### Table of maximum shift of a host atom, defect formation energy and outward shift of the neighbours for point defects in crystals that contain antimony

Listed below are 11 point defects in crystals that contain antimony and their maximum shift of a host atom, defect formation energy and outward shift of the neighbours, each computed in UPET 0.3.1 with PET-OMat-S.

| crystal | crystal structure | defect | max. shift of a host atom (Å) | defect formation energy (eV) | mean outward shift of neighbours (Å) |
|---|---|---|---|---|---|
| GaInSb2 | R3m | Ga-on-Sb antisite (next to 1 Ga and 3 In), cell of 28 atoms | 0.20 | 1.04 | -0.16 |
| Bi3SbTe6 | – | Sb-on-Te antisite (site 1 of 6), sheet, cell of 20 atoms | 0.11 | 0.99 | -0.10 |
| GaBSbN | P3m1 | Ga-on-Sb antisite, cell of 36 atoms | 0.23 | -0.17 | -0.05 |
| BaPd2BiSb | Pmm2 | Ba vacancy (next to 6 Bi, 9 Pd and 3 Sb), cell of 29 atoms | 0.14 | 3.19 | -0.01 |
| In2SbAs | P-4m2 | In-on-Sb antisite, cell of 32 atoms | 0.20 | 1.26 | -0.01 |
| AlIn2Sb2N | P3m1 | Al vacancy, cell of 23 atoms | 0.31 | 2.81 | 0.01 |
| PdSbSe | P2_13 | Sb vacancy, cell of 23 atoms | 0.08 | 1.52 | 0.05 |
| AlInSbP | P3m1 | In-on-Al antisite, cell of 36 atoms | 0.14 | 0.46 | 0.14 |
| Na4Mg4Sb3P | Cm | Sb-on-P antisite, cell of 48 atoms | 0.23 | 0.08 | 0.16 |
| PbSb2O6 | P-31m | Pb-on-Sb antisite, cell of 27 atoms | 0.17 | 3.47 | 0.17 |
| Al3InSb4 | Amm2 | Sb-on-Al antisite (site 2 of 2), cell of 32 atoms | 0.31 | 1.33 | 0.26 |

When the maximum shift of a host atom is compared with the outward shift of the neighbours across the table, no systematic trend emerges.

The defect energies are for neutral defects, with atoms exchanged with the pure elements.